Calculations with PBEsol in the unnamed code provided the volume per atom, Drude plasma energy, density of states near the Fermi level and product of resistivity and mean free path of the 16 crystals that contain indium in the table.

```
crystal     structure  volume per atom (Å³)  Drude plasma energy (eV)  DOS within 0.2 eV of the Fermi level (states/eV per atom)  resistivity × mean free path (×10⁻¹⁶ Ω m²)
Y3InO           Pm-3m                  21.0                     3.914                                                        0.6                                      15.548
In2AsP           R-3m                  21.4                     6.703                                                        0.5                                       9.747
GaIn2        fluorite                  25.0                     8.606                                                        0.5                                       8.303
In2Rh    antifluorite                  20.7                     7.134                                                        0.5                                       8.906
InNiCu           I4mm                  13.8                     6.871                                                        0.5                                       7.717
ScIn3      Cu3Au type                  22.1                     6.189                                                        0.5                                      10.453
InAuSn2        P4/mmm                  23.3                     8.722                                                        0.4                                       8.685
In2Ag          I4/mcm                  21.8                     8.141                                                        0.4                                       9.365
In2Cu          I4/mcm                  19.1                     8.958                                                        0.4                                       8.217
Mg3InC          Pm-3m                  17.7                     5.807                                                        0.3                                      12.812
InAu3          I4/mmm                  17.9                     7.575                                                        0.3                                      10.500
InAg2Au         P-3m1                  18.2                     8.005                                                        0.3                                       9.485
InAu2          I4/mcm                  20.4                     6.606                                                        0.3                                      12.689
InCuAg2         P-6m2                  17.0                     7.312                                                        0.3                                      10.944
Hf2InC           R-3m                  17.2                     4.132                                                        0.2                                      19.830
InBSbN            R3m                  17.1                     2.308                                                        0.1                                      49.739
```

The largest product of resistivity and mean free path in the table is found for InBSbN, with 49.739 ×10⁻¹⁶ Ω m². The smallest product of resistivity and mean free path is that of InNiCu, with 7.717 ×10⁻¹⁶ Ω m². With some exceptions, the crystals with a larger product of resistivity and mean free path are those with a lower Drude plasma energy. Compared with InNiCu, In2Ag has a larger product of resistivity and mean free path (9.365 ×10⁻¹⁶ Ω m² against 7.717 ×10⁻¹⁶ Ω m²) and nevertheless a higher Drude plasma energy (8.141 eV against 6.871 eV). InCuAg2 and In2AsP also depart from the trend. InCuAg2 has the larger product of resistivity and mean free path (10.944 ×10⁻¹⁶ Ω m² against 9.747 ×10⁻¹⁶ Ω m²) but the higher Drude plasma energy (7.312 eV against 6.703 eV).